Using SIESTA with WC, the density, band gap and mean nearest-neighbour distance were calculated for 6 crystals of space group I4/mmm that contain sulfur, and the table below presents them side by side. Unlike the other columns, the mean atomic mass is not computed from the calculations. It is fixed by the formula alone.

| crystal | density (g/cm³) | band gap (eV) | mean nearest-neighbour distance (Å) | mean atomic mass (u) |
|---|---|---|---|---|
| Ba2ZrS4 | 4.30 | 0.390 | 2.6613 | 71 |
| Bi2SO2 | 8.96 | 0.702 | 2.5038 | 96 |
| SrS2 | 3.32 | 1.328 | 2.4653 | 51 |
| Nb2S5 | 2.41 | 0.000 | 2.3238 | 49 |
| Ta2S5 | 3.70 | 0.000 | 2.3132 | 75 |
| V2S5 | 2.18 | 0.000 | 2.1870 | 37 |

A general trend links the two properties, in that a larger band gap usually comes with a larger mean nearest-neighbour distance. SrS2 and Ba2ZrS4 run against this tendency. SrS2 has the larger band gap (1.328 eV against 0.390 eV), while its mean nearest-neighbour distance of 2.4653 Å is smaller than the 2.6613 Å of Ba2ZrS4. When band gaps are calculated with WC, they are usually smaller than the measured gaps.